I calculated the ionisation energy, band gap and electron affinity of 12 films that contain aluminium with PBE, using Quantum ESPRESSO 7.5, and collect the results in the table below.

| crystal | crystal structure | film | ionisation energy (eV) | band gap (eV) | electron affinity (eV) |
|---|---|---|---|---|---|
| Al2Ga3AsP4(100) | Imm2 | 7.9 Å | 5.44 | 1.34 | 4.10 |
| Al2Ga3As3P2(11-20) | R3m | 4.0 Å | 5.49 | 1.84 | 3.65 |
| AlGaPN(11-20) | R3m | 3.5 Å | 5.84 | 2.40 | 3.44 |
| Al3Ga2N5(11-20) | – | 8 Å, Ga at the surface | 5.91 | 2.33 | 3.58 |
| Al3In2Sb4As(11-20) | R3m | 8.9 Å | 4.82 | 0.87 | 3.95 |
| AlB2SbP2(11-20) | P3m1 | 3.6 Å | 5.32 | 1.27 | 4.06 |
| Al4C3(11-20) | R-3m | 5.0 Å | 4.64 | 0.27 | 4.37 |
| InAlN2(11-20) | R3m | 5.0 Å | 4.88 | 0.46 | 4.42 |
| GaAlSb2(11-20) | P3m1 | 8.8 Å | 4.91 | 0.96 | 3.94 |
| AlCuTe2(11-20) | R-3m | 8.0 Å | 5.22 | 1.87 | 3.34 |
| AlN(0001) | P6_3/mmc | 8.4 Å | 5.40 | 3.25 | 2.15 |
| AlAgTeSe(010) | Cc | 13.2 Å | 5.42 | 1.46 | 3.95 |

I observe a general tendency for the band gap to be larger in crystals whose ionisation energy is higher, with some exceptions. I find a departure from this tendency in Al2Ga3AsP4(100) and AlCuTe2(11-20). The ionisation energy is 5.44 eV for Al2Ga3AsP4(100) and 5.22 eV for AlCuTe2(11-20), so it is higher for Al2Ga3AsP4(100), yet the band gap of Al2Ga3AsP4(100), 1.34 eV, is smaller than the 1.87 eV of AlCuTe2(11-20). I also find the opposite behaviour for Al2Ga3As3P2(11-20) and AlN(0001), where the higher ionisation energy belongs to Al2Ga3As3P2(11-20) (5.49 eV, compared with 5.40 eV for AlN(0001)) but the band gap of Al2Ga3As3P2(11-20), 1.84 eV, is smaller than the 3.25 eV obtained for AlN(0001). Splitting the table, the 5 crystals that contain gallium average 5.52 eV in ionisation energy, while the others average 5.10 eV. In this set, the ionisation energy is highest for Al3Ga2N5(11-20) and lowest for Al4C3(11-20), at 5.91 eV and 4.64 eV respectively.